We calculated the formation energy and minimum optical phonon frequency of 19 crystals of three elements with PBEsol, using GPAW 26.7.0. The values are collected below. Mean atomic masses come directly from the formulas, not from the calculations.

| crystal | structure | formation energy (eV/atom) | min. optical phonon at Γ (cm⁻¹) | mean atomic mass (u) |
|---|---|---|---|---|
| NbSiBi | P4/nmm | -0.2957 | 85 | 110.0 |
| Ga2CuPt | P4/mmm | -0.3200 | 72 | 99.5 |
| Al2GaSb3 | Imm2 | -0.1254 | 58 | 81.5 |
| K3I2Br | P4/mmm | -1.6617 | 26 | 75.2 |
| ZnGeAs2 | I-42d | -0.1284 | 66 | 72.0 |
| Mn2TeS | P3m1 | -0.0334 | 43 | 67.4 |
| Na2CdSe2 | Ibam | -0.8505 | 34 | 63.3 |
| Al2SbAs | R3m | -0.2417 | 57 | 62.7 |
| MgZnSe2 | R3m | -0.9218 | 51 | 61.9 |
| Zn3CdS4 | Amm2 | -0.7189 | 25 | 54.6 |
| Al2CoRu | Heusler | -0.6196 | 219 | 53.5 |
| BaMg2P2 | P-3m1 | -0.9508 | 106 | 49.6 |
| Na2MgSn | P6_3/mmc | -0.2194 | 48 | 47.2 |
| WMoO6 | Fm-3m | -2.0186 | -596 | 47.0 |
| Al3NiCu2 | P-3m1 | -0.3685 | 115 | 44.5 |
| ScInO3 | R3c | -2.5992 | 140 | 41.6 |
| AgPO3 | R3m | -1.1639 | -142 | 37.4 |
| Y2Al3N5 | Immm | -1.2350 | -237 | 32.9 |
| Mg3ZnF8 | Pmmm | -3.2137 | 66 | 24.2 |

No clear trend connects the formation energy with the minimum optical phonon frequency here. The highest minimum optical phonon frequency in the table belongs to Al2CoRu (219 cm⁻¹), the lowest to WMoO6 (-596 cm⁻¹). Negative values here are imaginary frequencies rather than real ones, and they indicate that the structure is unstable in this form.